A table of minimum direct gap, density, volume per atom and formation energy for crystals that contain zirconium

For 8 crystals that contain zirconium the table gives minimum direct gap, density, volume per atom and formation energy, each value calculated at the optB88-vdW level with CP2K 2026.2. Some of these crystals exist only on paper, and calculations of this kind don't show whether all of them can be made.

| crystal | minimum direct gap (eV) | density (g/cm³) | volume per atom (Å³) | formation energy (eV/atom) |
|---|---|---|---|---|
| ZrSn2Se3S3 (Cm) | 0.53 | 4.768 | 25.607 | -0.7313 |
| ZrHfTi2S8 (P2/m) | 0.30 | 4.108 | 20.952 | -1.6880 |
| ZrSiGe3SnN8 (Pm) | 1.35 | 4.886 | 13.787 | -0.3936 |
| ZrHfTi2S8 (P3m1) | 0.42 | 4.100 | 20.990 | -1.6866 |
| ZrGeN2 (R-3m) | 1.23 | 5.968 | 13.347 | -0.7678 |
| ZrCl4 (P2/c) | 3.45 | 2.876 | 26.908 | -2.1159 |
| ZrI4 (P2/c) | 1.86 | 4.747 | 41.891 | -1.3866 |
| ZrSnSe2S2 (P3m1) | 1.29 | 4.743 | 25.206 | -0.9898 |

There is a tendency here: where the density is higher, the formation energy is usually higher too. Compare ZrHfTi2S8 (P2/m) with ZrHfTi2S8 (P3m1). The density is higher for ZrHfTi2S8 (P2/m) (4.108 g/cm³ against 4.100 g/cm³), but the formation energy of ZrHfTi2S8 (P2/m) is lower (-1.6880 eV/atom against -1.6866 eV/atom). ZrGeN2 comes out with the highest density in the table, 5.968 g/cm³, while ZrCl4 has the lowest, 2.876 g/cm³.